We calculated the effective hole mass, effective electron mass and minimum direct gap for 17 crystals of four elements and collected the results in the table below. The method was mBJ, and the program was VASP 6.6.1. The structures used here came from an earlier relaxation with PBEsol. Unlike the other columns, the mean atomic mass needed no calculation. We worked it out from the formula.

```json
[
  {"crystal": "Li6AsPO8 (P23)", "mean atomic mass (u)": 17.22, "hole mass (mₑ)": 2.323, "electron mass (mₑ)": 0.9, "minimum direct gap (eV)": 6.916},
  {"crystal": "Al2GaInO6 (P-3m1)", "mean atomic mass (u)": 33.45, "hole mass (mₑ)": 1.703, "electron mass (mₑ)": 0.4, "minimum direct gap (eV)": 4.825},
  {"crystal": "Mg3ScGaO6 (R3m)", "mean atomic mass (u)": 25.78, "hole mass (mₑ)": 1.686, "electron mass (mₑ)": 0.7, "minimum direct gap (eV)": 4.659},
  {"crystal": "Zn2SiGeN4 (Pc)", "mean atomic mass (u)": 35.94, "hole mass (mₑ)": 1.248, "electron mass (mₑ)": 0.3, "minimum direct gap (eV)": 3.954},
  {"crystal": "TiSi2SnO8 (I-4m2)", "mean atomic mass (u)": 29.23, "hole mass (mₑ)": 2.442, "electron mass (mₑ)": 5.7, "minimum direct gap (eV)": 3.866},
  {"crystal": "ScGaBi2O6 (R-3)", "mean atomic mass (u)": 62.86, "hole mass (mₑ)": 2.622, "electron mass (mₑ)": 0.6, "minimum direct gap (eV)": 3.685},
  {"crystal": "HfGe2SnO8 (Cmm2)", "mean atomic mass (u)": 47.54, "hole mass (mₑ)": 2.086, "electron mass (mₑ)": 0.4, "minimum direct gap (eV)": 3.569},
  {"crystal": "ScZnInO4 (R3m)", "mean atomic mass (u)": 41.31, "hole mass (mₑ)": 2.063, "electron mass (mₑ)": 0.4, "minimum direct gap (eV)": 3.409},
  {"crystal": "Mg4Zn4Se3S5 (R3m)", "mean atomic mass (u)": 47.25, "hole mass (mₑ)": 0.606, "electron mass (mₑ)": 0.3, "minimum direct gap (eV)": 3.347},
  {"crystal": "Sr2NbBiO6 (I4/m)", "mean atomic mass (u)": 57.31, "hole mass (mₑ)": 0.444, "electron mass (mₑ)": 0.7, "minimum direct gap (eV)": 2.668},
  {"crystal": "YAl2InN4 (P3m1)", "mean atomic mass (u)": 39.21, "hole mass (mₑ)": 0.676, "electron mass (mₑ)": 0.3, "minimum direct gap (eV)": 2.392},
  {"crystal": "Zn3HgSeS3 (P3m1)", "mean atomic mass (u)": 71.49, "hole mass (mₑ)": 0.641, "electron mass (mₑ)": 0.3, "minimum direct gap (eV)": 2.116},
  {"crystal": "K2Ag2TeSe (P4mm)", "mean atomic mass (u)": 83.42, "hole mass (mₑ)": 0.689, "electron mass (mₑ)": 0.3, "minimum direct gap (eV)": 1.958},
  {"crystal": "ZnSnTeSe (P3m1)", "mean atomic mass (u)": 97.67, "hole mass (mₑ)": 0.429, "electron mass (mₑ)": 0.5, "minimum direct gap (eV)": 1.588},
  {"crystal": "Sr2TiSnS6 (P-3m1)", "mean atomic mass (u)": 53.42, "hole mass (mₑ)": 0.628, "electron mass (mₑ)": 0.7, "minimum direct gap (eV)": 0.874},
  {"crystal": "In2Cu2SeS3 (C2)", "mean atomic mass (u)": 66.49, "hole mass (mₑ)": 0.473, "electron mass (mₑ)": 0.1, "minimum direct gap (eV)": 0.641},
  {"crystal": "Ge4PbTe2Se3 (R3m)", "mean atomic mass (u)": 98.98, "hole mass (mₑ)": 0.085, "electron mass (mₑ)": 0.2, "minimum direct gap (eV)": 0.533}
]
```

The largest minimum direct gap in the table belonged to Li6AsPO8, with 6.916 eV, and the smallest to Ge4PbTe2Se3, with 0.533 eV. When we sorted the crystals by mean atomic mass, the minimum direct gap mostly went the other way: where the mean atomic mass was higher, the minimum direct gap was usually smaller. Not all crystals followed this. Compared with YAl2InN4, ScGaBi2O6 had a higher mean atomic mass, 62.86 u against 39.21 u, and still a larger minimum direct gap, 3.685 eV against 2.392 eV. Zn3HgSeS3 was also an exception: its mean atomic mass was higher than that of Sr2TiSnS6 (71.49 u against 53.42 u), yet its minimum direct gap was larger (2.116 eV against 0.874 eV). The 8 crystals that contain oxygen had a mean minimum direct gap of 4.200 eV. For the other crystals the mean was 1.934 eV.